Calculated density of states near the Fermi level and mean nearest-neighbour distance of crystals with the cubic perovskite structure that contain oxygen

Listed here are 9 crystals with the cubic perovskite structure that contain oxygen with their density of states near the Fermi level and mean nearest-neighbour distance, calculated with PBE in GPAW.

```
crystal  DOS within 0.2 eV of the Fermi level (states/eV per atom)  mean nearest-neighbour distance (Å)
CrPbO3                                                         0.6                                2.101
LaFeO3                                                         0.5                                2.103
VPbO3                                                          0.4                                2.115
BaVO3                                                          0.4                                2.148
AlInO3                                                         0.3                                2.016
BaNbO3                                                         0.3                                2.231
SrNbO3                                                         0.2                                2.196
BaBiO3                                                         0.2                                2.389
SrGeO3                                                         0.0                                2.090
```

At 2.389 Å, the mean nearest-neighbour distance of BaBiO3 is the largest in the set. The mean nearest-neighbour distance of AlInO3 is the smallest, at 2.016 Å. In this set, the density of states near the Fermi level does not follow the mean nearest-neighbour distance in any clear way. The mean nearest-neighbour distance of LaFeO3 (2.103 Å) is close to that of SrGeO3 (2.090 Å). The density of states near the Fermi level, however, is 0.5 states/eV per atom for LaFeO3 and 0.0 states/eV per atom for SrGeO3.